Exercise: volume per atom, lattice parameter b, minimum direct gap and lattice parameter c across crystals of space group P2_1/m that contain nitrogen

Using GPAW 26.7.0 with PBE, volume per atom, lattice parameter b, minimum direct gap and lattice parameter c were computed for 6 crystals of space group P2_1/m that contain nitrogen, and these values make up the table below. Compared with measurement, PBE usually gives slightly larger volumes and therefore slightly lower densities.

| crystal | volume per atom (Å³) | b (Å) | minimum direct gap (eV) | c (Å) |
|---|---|---|---|---|
| GeSn2N4 | 15.60 | 3.342 | 0.37 | 8.6913 |
| Ge2SnN4 | 14.19 | 3.227 | 0.91 | 8.4296 |
| Hf2GeN4 | 15.07 | 3.396 | 1.45 | 8.7017 |
| HfGe2N4 | 14.14 | 3.228 | 1.66 | 8.3300 |
| BaCSNCl | 24.40 | 4.670 | 4.21 | 8.9580 |
| BaCNClO | 20.15 | 4.537 | 5.40 | 8.0870 |

Minimum direct gap and lattice parameter b tend to move together here, a larger minimum direct gap mostly coming with a larger lattice parameter b. Against the tendency, Ge2SnN4 combines a larger minimum direct gap than GeSn2N4 (0.91 eV against 0.37 eV) with a lattice parameter b that is smaller (3.227 Å against 3.342 Å). At the top of the range stands BaCNClO, with a minimum direct gap of 5.40 eV. At the bottom stands GeSn2N4, with 0.37 eV.